This table contains 9 crystals of three elements. For each, the maximum zone-centre phonon frequency without LO shift and volume per atom were calculated with PET-OMat-S in UPET.

```
crystal   structure  max. phonon at Γ, no LO shift (cm⁻¹)  volume per atom (Å³)
CdPb2Te3      P-3m1                                110.59                  33.2
Rb5CuSe3      P-62m                                159.76                  41.1
V2Zn5Pt        C222                                241.83                  14.5
Fe6CoPt        R-3m                                259.62                  12.3
GdScSi2        Amm2                                351.40                  20.4
NiIr3Si8       R-3m                                371.32                  15.1
Ni3PdSi2      P-3m1                                382.95                  11.9
VMo3N2         C2/m                                645.36                  11.9
Ti2BC        P2_1/m                                744.53                  10.6
```

Crystals with a higher maximum zone-centre phonon frequency without LO shift tend to have a smaller volume per atom. GdScSi2 and V2Zn5Pt depart from this tendency. The maximum zone-centre phonon frequency without LO shift of GdScSi2 is higher (351.40 cm⁻¹ against 241.83 cm⁻¹), but its volume per atom is larger (20.4 Å³ against 14.5 Å³). Of all entries, Rb5CuSe3 has the largest volume per atom (41.1 Å³) and Ti2BC the smallest volume per atom (10.6 Å³).